The table below lists formation energy and density of states near the Fermi level for 12 crystals that contain nickel. All values were calculated with PBE in SIESTA.

| crystal | structure | formation energy (eV/atom) | DOS within 0.2 eV of the Fermi level (states/eV per atom) |
|---|---|---|---|
| ZnInNiSn | P3m1 | −0.046 | 0.45 |
| NiIrRu2 | Pmm2 | 0.052 | 1.28 |
| AlNiAgRu | F-43m | 0.026 | 1.11 |
| MgNi2Sn | Heusler | −0.234 | 0.53 |
| NiRhRu2 | P3m1 | 0.043 | 1.26 |
| Ni2Ir3Ru | P3m1 | 0.047 | 1.36 |
| Co2NiPd | Pmmm | 0.068 | 1.22 |
| ZrNiSi2 | Pmn2_1 | −0.649 | 0.29 |
| MnNiPdPt | Pmmm | −0.260 | 0.91 |
| Ni2Ru2SiGe | P3m1 | −0.257 | 0.73 |
| Fe2Co3Ni3 | P-4m2 | −0.057 | 0.77 |
| Al5NiCu4 | C2/m | −0.294 | 0.25 |

Sorting by formation energy roughly sorts by density of states near the Fermi level too. A higher formation energy mostly means a higher density of states near the Fermi level. ZnInNiSn and MnNiPdPt go against this. ZnInNiSn has the higher formation energy (−0.046 eV/atom against −0.260 eV/atom), yet its density of states near the Fermi level is lower: 0.45 states/eV per atom against 0.91 states/eV per atom.

The same kind of exception occurs for Co2NiPd and Ni2Ir3Ru. Co2NiPd has the higher formation energy, 0.068 eV/atom compared with 0.047 eV/atom. Its density of states near the Fermi level, however, is lower, 1.22 states/eV per atom compared with 1.36 states/eV per atom. The formation energy of Co2NiPd is the highest in the set (0.068 eV/atom). The formation energy of ZrNiSi2 is the lowest (−0.649 eV/atom). For crystals that contain ruthenium (5 of them), the average formation energy is −0.018 eV/atom. For the others it is −0.210 eV/atom.